Values for maximum atomic spin moment and outward shift of the neighbours of 13 point defects in crystals that contain hafnium come from r2SCAN calculations run in VASP.

```
crystal    crystal structure                                      defect  max. spin moment of an atom (μB)  mean outward shift of neighbours (Å)
Hf3Si3N8                  C2   N vacancy (site 3 of 4), cell of 27 atoms                              0.30                                  -0.1
HfCo2            cubic Laves                Co vacancy, cell of 23 atoms                              1.24                                   0.0
HfTi2VO8                  Pm   O vacancy (site 8 of 8), cell of 23 atoms                              0.97                                   0.0
HfSiC2                   R3m                Hf vacancy, cell of 27 atoms                              0.40                                   0.0
ZrHfO4                 P-4m2                Zr vacancy, cell of 23 atoms                              0.68                                   0.0
HfVO4                 Pmn2_1          Hf-on-V antisite, cell of 24 atoms                              1.03                                   0.1
HfSn3O8                 Pmmm  Sn vacancy (site 3 of 3), cell of 23 atoms                              0.51                                   0.1
HfGeO4                I4_1/a                Ge vacancy, cell of 23 atoms                              0.69                                   0.1
ZrHfGe2O8                I-4  Ge vacancy (site 1 of 2), cell of 23 atoms                              0.69                                   0.1
HfTiO4                 I-4m2                Hf vacancy, cell of 29 atoms                              1.15                                   0.2
HfO2                I4_1/amd                Hf vacancy, cell of 29 atoms                              0.62                                   0.2
Zr2HfTiO8              I-42m                Zr vacancy, cell of 23 atoms                              0.65                                   0.2
Ba2HfTiO6               P4mm  O vacancy (next to 1 Ti), cell of 29 atoms                              0.60                                   0.4
```

The Co vacancy in HfCo2 tops the table in maximum atomic spin moment with 1.24 μB, while the N vacancy in Hf3Si3N8 sits at the bottom with 0.30 μB. Sorting by the maximum atomic spin moment does not sort the outward shift of the neighbours in any clear way.